**Band gap, electron affinity and ionisation energy computed for a set of films that contain nitrogen**

Using PBEsol in SIESTA 5.4.2, we computed the band gap, electron affinity and ionisation energy of 13 films that contain nitrogen. The table summarizes these results. Structural relaxation preceded these calculations and used PBE.

\begin{tabular}{lrrrrr}
\hline
crystal & crystal structure & film & band gap (eV) & electron affinity (eV) & ionisation energy (eV) \\
\hline
Lu2Sc4Al3N9(10-10) & – & 8 Å, Lu at the surface & 0.5 & 2.786 & 3.309 \\
Sc2AlInN4(010) & C2/m & 7.9 Å & 0.6 & 3.277 & 3.905 \\
YInN2(100) & P4/nmm & 3.4 Å & 0.8 & 3.135 & 3.959 \\
YInB2N4(010) & Cm & 5.8 Å & 0.8 & 3.430 & 4.229 \\
ScAlN2(10-10) & R-3m & 5.3 Å & 0.8 & 3.725 & 4.475 \\
InBPN(11-20) & R3m & 10.2 Å & 0.3 & 4.367 & 4.641 \\
Al5AsP3N(100) & – & 8 Å, N at the surface & 1.2 & 3.836 & 5.051 \\
Al2Ga3InN6(100) & – & 10 Å, In at the surface & 1.5 & 3.965 & 5.445 \\
Ga3AlN4(11-20) & P3m1 & 4.8 Å & 1.4 & 4.108 & 5.479 \\
GaN(110) & zinc blende & 9.7 Å & 1.5 & 4.216 & 5.710 \\
GaAlN2(11-20) & P3m1 & 9.5 Å & 2.3 & 3.550 & 5.819 \\
Ge2SiN4(010) & P2\_1/m & 6.1 Å & 1.3 & 4.822 & 6.078 \\
BN(10-10) & wurtzite & 19.9 Å & 3.7 & 2.732 & 6.479 \\
\hline
\end{tabular}

The band gap spans from 0.3 eV for InBPN(11-20) to 3.7 eV for BN(10-10). In most cases, the crystals with a larger band gap also have a higher ionisation energy. YInN2(100) and InBPN(11-20) form an exception. YInN2(100) leads in band gap, with 0.8 eV against 0.3 eV. Its ionisation energy is lower nonetheless, with 3.959 eV against 4.641 eV. The trend likewise fails for Al2Ga3InN6(100) and Ge2SiN4(010). With 1.5 eV against 1.3 eV, Al2Ga3InN6(100) has the larger band gap. The ionisation energy of Al2Ga3InN6(100) (5.445 eV) is still lower than that of Ge2SiN4(010) (6.078 eV).